The 6 crystals of four elements in the table were treated with PBEsol in the unnamed code, and their minimum optical phonon frequency, Poisson's ratio and Debye temperature are given as calculated.

```
crystal    structure  min. optical phonon at Γ (cm⁻¹)  Poisson's ratio  elastic Debye temperature (K)
VW2MoC4         Pmm2                              173             0.24                            684
AlAgRhRu       F-43m                              153             0.35                            361
HfTaVC3         Imm2                              148             0.21                            636
ZnAlNO        Pca2_1                              121             0.31                            606
CdPbAsP           Cc                               40             0.32                            203
Nb3AgPtW3       Pmmm                               36             0.38                            272
```

VW2MoC4 has the highest minimum optical phonon frequency in the table, at 173 cm⁻¹, and Nb3AgPtW3 the lowest, at 36 cm⁻¹. Ordered by minimum optical phonon frequency, the crystals fall roughly into the same order of Debye temperature. The trend does not hold for AlAgRhRu relative to HfTaVC3. The minimum optical phonon frequency is higher for AlAgRhRu (153 cm⁻¹) than for HfTaVC3 (148 cm⁻¹), while the Debye temperature is lower for AlAgRhRu (361 K) than for HfTaVC3 (636 K).